This table gives calculated lattice parameter b and density of states near the Fermi level for 10 crystals of space group Pm that contain silicon. The calculations used r2SCAN+rVV10 and were run in VASP.

```
crystal     b (Å)  DOS within 0.2 eV of the Fermi level (states/eV per atom)
Hf2TiNiSi4   3.76                                                       0.47
TiNiIr2Si4   3.75                                                       0.48
Hf2TaNiSi4   3.74                                                       0.40
Hf2NbNiSi4   3.73                                                       0.40
ZrHf2NiSi4   3.72                                                       0.48
TiPtIr2Si4   3.69                                                       0.44
NiAu2PtSi4   3.69                                                       0.26
CoPt3Si3Ge   3.54                                                       0.27
NiPd2PtSi4   3.48                                                       0.27
Ni3PdSi3Ge   3.38                                                       0.30
```

- In most cases, a crystal with a higher density of states near the Fermi level than another also has the larger lattice parameter b of the two.
- The tendency does not hold for Ni3PdSi3Ge and NiAu2PtSi4: Ni3PdSi3Ge has the higher density of states near the Fermi level of the two, 0.30 states/eV per atom against 0.26 states/eV per atom, but its lattice parameter b, 3.38 Å, is smaller than that of NiAu2PtSi4, 3.69 Å.
- Similarly, ZrHf2NiSi4 has a higher density of states near the Fermi level than Hf2TaNiSi4 (0.48 states/eV per atom and 0.40 states/eV per atom, respectively), whereas its lattice parameter b is smaller, at 3.72 Å against 3.74 Å for Hf2TaNiSi4.
- Values of the lattice parameter b extend from 3.76 Å in the case of Hf2TiNiSi4 to 3.38 Å in the case of Ni3PdSi3Ge.

Calculations of this kind do not show whether all of these crystals can be made, and some of them exist only on paper.